Here we look at 10 point defects in crystals that contain molybdenum. The table shows their distance to the site's neighbours and change in volume per atom. We calculated these values with PET-OMat-S+D3(BJ), using UPET.

| crystal | crystal structure | defect | mean distance to neighbours (Å) | change in volume (%) |
|---|---|---|---|---|
| CsMo3S3 | P6_3/m | Ti-doped, cell of 28 atoms | 2.6468 | -0.047 |
| WMo3Se2S6 | Pm | 8.33% Bi | 2.8618 | 2.516 |
| WMoTeS3 | P3m1 | 5.56% Bi | 2.8346 | 1.589 |
| Mo4Te3SeS4 | P3m1 | 25% V | 2.3862 | -1.058 |
| Mo2TeSe3 | P3m1 | 12.5% Ta | 2.5705 | 0.255 |
| Mo4TeSe3S4 | P3m1 | Ta-doped, cell of 36 atoms | 2.5890 | 0.292 |
| WMoTe2S2 | P3m1 | 25% Br | 2.7111 | 2.805 |
| Mo2Se3S | P3m1 | 25% Nb | 2.5707 | 1.511 |
| WMoS4 | P-6m2 | 11.1% Sb, +2.25% biaxial strain in the (0001) plane | 2.5696 | -0.024 |
| Rb2AgMoCl6 | Fm-3m | S-doped, cell of 30 atoms | 2.3439 | -0.458 |

There is a tendency in the table. Crystals with a larger distance to the site's neighbours generally show a larger change in volume per atom. It holds for most crystals, but not necessarily for all. Be careful with this trend. For Ti-doped CsMo3S3, the distance to the site's neighbours is 2.6468 Å and the change in volume per atom is -0.047 %. For Mo2TeSe3 with 12.5% Ta, the distance to the site's neighbours is 2.5705 Å and the change in volume per atom is 0.255 %. Here the larger distance to the site's neighbours comes with a change in volume per atom that is smaller. Let us compare averages. The 4 crystals that contain tungsten have a mean change in volume per atom of 1.722 %. The rest have a mean change in volume per atom of 0.082 %. The change in volume per atom is largest for WMoTe2S2 with 25% Br. Its value is 2.805 %. The change in volume per atom is smallest for Mo4Te3SeS4 with 25% V. Its value is -1.058 %.